**Calculated band gaps of crystals of three elements**

The table lists the band gaps of 8 crystals of three elements, calculated with r2SCAN in VASP. These calculations use structures previously relaxed with PBEsol. The mean atomic mass needs no calculation beyond the formula.

```
crystal   structure  band gap (eV)  mean atomic mass (u)
CrCd2Ge2       Imm2          0.000                 84.42
LiAsO3          R-3          4.294                 25.97
BaMnSn2      I4/mmm          0.000                107.42
W4MoN5        P-6m2          0.000                 90.13
Mn2SbAs       P-6m2          0.000                 76.64
Sc5FeN6       P-3m1          0.243                 30.39
LaBiO3          R3c          3.604                 79.18
Ti2SiO6        C222          4.126                 24.42
```

Mean atomic mass and band gap tend to move in opposite directions, a higher mean atomic mass mostly paired with a smaller band gap. Exceptions exist. For LiAsO3, the mean atomic mass is 25.97 u and the band gap 4.294 eV, for Ti2SiO6 they are 24.42 u and 4.126 eV, so the mean atomic mass of LiAsO3 is higher while its band gap is larger. Averaged over the 3 crystals that contain oxygen, the band gap is 4.008 eV, against 0.049 eV for the others.